## Worked example: band gap and formation energy of crystals that contain fluorine

We start from a table of 8 crystals that contain fluorine. The columns give the band gap and formation energy, which were obtained from LDA calculations run in Quantum ESPRESSO. The mean atomic mass is not a result of the calculations. It follows directly from the chemical formula.

```
crystal        structure  band gap (eV)  formation energy (eV/atom)  mean atomic mass (u)
CsBr2F            P4/mmm            1.6                     −1.6912                    78
Cs2Ga2Br3F3          R3m            2.6                     −2.0375                    70
CdCoF4            P4/mmm            0.7                     −1.9705                    41
NaBrF             I4/mmm            0.5                     −1.9292                    41
LiAgF2          I4_1/amd            0.2                     −1.9587                    38
Sr2CaF6            P-3m1            6.9                     −4.1913                    37
VOF               P2_1/c            0.0                     −2.6723                    29
NaF          zinc blende            5.5                     −2.7276                    21
```

In most rows, the formation energy is higher when the mean atomic mass is higher. This is a tendency rather than a strict rule. Compare Cs2Ga2Br3F3 and LiAgF2. Cs2Ga2Br3F3 has the higher mean atomic mass, 70 u against 38 u. But its formation energy, −2.0375 eV/atom, is lower than the −1.9587 eV/atom of LiAgF2.